Here are 7 crystals that contain bismuth with their Fermi velocity and mean nearest-neighbour distance. Every value was computed with PBE+D3, and the runs were done in CP2K 2026.2.

| crystal | mean Fermi velocity (×10⁵ m/s) | mean nearest-neighbour distance (Å) |
|---|---|---|
| Lu2BiP (R-3m) | 5.8 | 2.843 |
| Lu2BiAs (R-3m) | 6.9 | 2.916 |
| Lu2BiSb (R-3m) | 7.4 | 3.052 |
| CuBi (NiAs type) | 8.7 | 2.699 |
| PbBi (CsCl type) | 11.8 | 3.463 |
| PbBi (WC type) | 11.8 | 3.465 |
| PbBi (P4/mmm) | 11.9 | 3.502 |

At the top of the range, the mean nearest-neighbour distance of PbBi (P4/mmm) is largest, at 3.502 Å. At the bottom sits CuBi, with 2.699 Å. There is a general tendency for a larger mean nearest-neighbour distance to come with a higher Fermi velocity, with some exceptions. Not every crystal fits, though. CuBi has a Fermi velocity of 8.7 ×10⁵ m/s against 6.9 ×10⁵ m/s for Lu2BiAs, but its mean nearest-neighbour distance, at 2.699 Å, is smaller than the 2.916 Å of Lu2BiAs.